# Computed density of states near the Fermi level, change in volume per atom and distance to the site's neighbours of point defects in crystals that contain silicon

Listed here are 14 point defects in crystals that contain silicon, each with its density of states near the Fermi level, change in volume per atom and distance to the site's neighbours as calculated in GPAW at the PBE level.

| crystal | crystal structure | defect | DOS within 0.4 eV of the Fermi level (states/eV per atom) | change in volume (%) | mean distance to neighbours (Å) |
|---|---|---|---|---|---|
| Zr2SiGe | P2_1/m | 25% Nb | 0.40 | −3.1 | 2.78 |
| Si3Ge5C4 | Pm | 10% Ga | 0.08 | −0.3 | 2.08 |
| WSi2 | I4/mmm | V-doped, −2.4% biaxial strain in the (001) plane, cell of 27 atoms | 0.19 | −0.2 | 2.57 |
| HfTiSi4 | F222 | Zr-doped, cell of 36 atoms | 0.35 | 0.2 | 2.77 |
| MoSiC2 | R3m | 14.3% Ta | 0.44 | 0.8 | 2.12 |
| Ti4Si3Ge | P2/m | 16.7% Al, −1% biaxial strain in the (001) plane | 0.64 | 1.1 | 2.79 |
| SiGe2Sn | Pm | 16.7% As | 0.20 | 1.1 | 2.58 |
| W5Si8Ge2 | C2/m | 20% Ta | 0.23 | 1.5 | 2.68 |
| TiSi | Cmmm | 25% Nb | 0.61 | 2.4 | 2.78 |
| Si4GeC3 | Amm2 | 16.7% B | 0.11 | 2.6 | 2.01 |
| Si3Ge | C2 | 25% Sb | 0.25 | 2.7 | 2.64 |
| TaAlSiC | R3m | 25% Ag | 0.29 | 3.1 | 2.37 |
| Pt4Si3Ge | Pm | 16.7% In | 0.25 | 3.4 | 2.78 |
| Pd4Si3Ge | Pm | 16.7% Sb, −3% biaxial strain in the (010) plane | 0.30 | 4.1 | 2.75 |

The largest distance to the site's neighbours in the table belongs to Ti4Si3Ge with 16.7% Al (2.79 Å), and the smallest to Si4GeC3 with 16.7% B (2.01 Å). The distance to the site's neighbours and the density of states near the Fermi level broadly move together here, with a larger distance to the site's neighbours typically paired with a higher density of states near the Fermi level. The tendency does not hold for Pt4Si3Ge with 16.7% In and MoSiC2 with 14.3% Ta. Although the distance to the site's neighbours of Pt4Si3Ge with 16.7% In is larger (2.78 Å against 2.12 Å), its density of states near the Fermi level is lower than that of MoSiC2 with 14.3% Ta (0.25 states/eV per atom against 0.44 states/eV per atom).